# Calculated mean nearest-neighbour distances of crystals that contain carbon

For 12 crystals that contain carbon, this entry gives mean nearest-neighbour distances as obtained from PBEsol calculations in VASP. Being fixed by the formula, the mean atomic mass is listed for reference and was not calculated.

<table>
<tr><th>crystal</th><th>mean nearest-neighbour distance (Å)</th><th>mean atomic mass (u)</th></tr>
<tr><td>NaLiB2C2 (P-3m1)</td><td>1.8987</td><td>13</td></tr>
<tr><td>Hf2TaSi3C6 (P3m1)</td><td>1.9732</td><td>58</td></tr>
<tr><td>Al8C4S3O (R3m)</td><td>1.9885</td><td>24</td></tr>
<tr><td>Mg2Co3Ni3C2 (P4mm)</td><td>2.0162</td><td>43</td></tr>
<tr><td>Si3Ge2SnC2 (Cm)</td><td>2.0738</td><td>47</td></tr>
<tr><td>Ta4PtSnC4 (P3m1)</td><td>2.1366</td><td>109</td></tr>
<tr><td>HfTiCN (Pm)</td><td>2.1713</td><td>63</td></tr>
<tr><td>V4Al2CO (P-3m1)</td><td>2.1905</td><td>36</td></tr>
<tr><td>TaVPC (P-6m2)</td><td>2.2043</td><td>69</td></tr>
<tr><td>Zr4Hf2CN5 (C2/m)</td><td>2.2612</td><td>67</td></tr>
<tr><td>Zr2Hf3C5 (R-3m)</td><td>2.3126</td><td>78</td></tr>
<tr><td>Lu6ZnInC2 (P4/mmm)</td><td>2.5446</td><td>125</td></tr>
</table>

The mean nearest-neighbour distance ranges from 1.8987 Å for NaLiB2C2 to 2.5446 Å for Lu6ZnInC2. In most cases, a crystal whose mean atomic mass is higher also has a larger mean nearest-neighbour distance. Hf2TaSi3C6 runs against this tendency: its mean atomic mass of 58 u is higher than that of V4Al2CO (36 u), yet its mean nearest-neighbour distance, 1.9732 Å, is smaller than the 2.1905 Å of V4Al2CO.